## Films with (10-10) faces compared by electron affinity, band gap and mean nearest-neighbour distance

For 8 films with (10-10) faces, the electron affinity, band gap and mean nearest-neighbour distance below were calculated with r2SCAN in GPAW 26.7.0.

```
crystal      crystal structure    film  electron affinity (eV)  band gap (eV)  mean nearest-neighbour distance (Å)
MgTe(10-10)           wurtzite   4.0 Å                     2.6          3.535                                 2.72
MgS(10-10)            wurtzite  13.9 Å                     2.7          3.848                                 2.40
SiO2(10-10)                R32   4.6 Å                     3.0          4.452                                 1.61
AlAs(10-10)           wurtzite  10.4 Å                     3.7          1.920                                 2.42
ZnSe(10-10)           wurtzite  14.0 Å                     3.7          2.178                                 2.41
AlP(10-10)            wurtzite  13.4 Å                     3.8          2.094                                 2.33
GaAs(10-10)           wurtzite  13.7 Å                     3.9          1.264                                 2.43
CdS(10-10)           NiAs type   9.9 Å                     4.9          1.068                                 2.68
```

Where the electron affinity is larger, the band gap tends to be smaller. SiO2(10-10) breaks this tendency: its electron affinity is larger than that of MgTe(10-10) (3.0 eV against 2.6 eV), yet its band gap is larger (4.452 eV against 3.535 eV). At 4.9 eV, the electron affinity of CdS(10-10) is the largest. At 2.6 eV, that of MgTe(10-10) is the smallest.